Results for crystals of two elements: degree of spin polarisation near the Fermi level and density

Calculations with PBEsol in Quantum ESPRESSO 7.5 provide the degree of spin polarisation near the Fermi level and density of 8 crystals of two elements, which are set out in the table below.

| crystal | degree of spin polarisation (%) | density (g/cm³) |
|---|---|---|
| Co2Pd (I4/mcm) | 77.4 | 9.421 |
| FeNi3 (I4/mmm) | 67.6 | 9.091 |
| Fe2Co5 (C2/m) | 64.0 | 9.030 |
| CoRu (P3m1) | 10.9 | 11.093 |
| CoCl3 (ReO3 type) | 78.2 | 2.902 |
| CoCu5 (P4/mmm) | 49.9 | 9.362 |
| FeO (P4_2/mmc) | 72.7 | 6.157 |
| Co3Mo (Cu3Au type) | 2.8 | 10.230 |

The density and the degree of spin polarisation near the Fermi level tend to run in opposite directions here: a higher density usually goes together with a lower degree of spin polarisation near the Fermi level. An exception can be seen in Co2Pd compared with Fe2Co5, since Co2Pd has a higher density (9.421 g/cm³ as opposed to 9.030 g/cm³) but a higher degree of spin polarisation near the Fermi level (77.4 % as opposed to 64.0 %).